## Results for crystals that contain palladium: maximum atomic spin moment and degree of spin polarisation near the Fermi level

For 8 crystals that contain palladium, the table gives the maximum atomic spin moment and degree of spin polarisation near the Fermi level, all calculated in VASP at the PBE level.

```json
[
  {"crystal": "Co2Pd4SiGe2 (Pm)", "max. spin moment of an atom (μB)": 1.11, "degree of spin polarisation (%)": 42.9},
  {"crystal": "Co7Pd3 (P3m1)", "max. spin moment of an atom (μB)": 1.90, "degree of spin polarisation (%)": 67.4},
  {"crystal": "CoNi3Pd2 (Amm2)", "max. spin moment of an atom (μB)": 1.93, "degree of spin polarisation (%)": 76.5},
  {"crystal": "PrPd2Sb2 (I4/mmm)", "max. spin moment of an atom (μB)": 2.15, "degree of spin polarisation (%)": 81.6},
  {"crystal": "FeCo2Pd2 (I4/mmm)", "max. spin moment of an atom (μB)": 2.71, "degree of spin polarisation (%)": 67.7},
  {"crystal": "Fe2Pd (P-3m1)", "max. spin moment of an atom (μB)": 2.81, "degree of spin polarisation (%)": 74.1},
  {"crystal": "FePd3 (Fm-3m)", "max. spin moment of an atom (μB)": 3.31, "degree of spin polarisation (%)": 46.7},
  {"crystal": "MnPd2Sb (Heusler)", "max. spin moment of an atom (μB)": 3.99, "degree of spin polarisation (%)": 17.6}
]
```

The degree of spin polarisation near the Fermi level doesn't follow the maximum atomic spin moment in any obvious pattern across this table. Among these, PrPd2Sb2 has the highest degree of spin polarisation near the Fermi level (81.6 %) and MnPd2Sb has the lowest degree of spin polarisation near the Fermi level (17.6 %).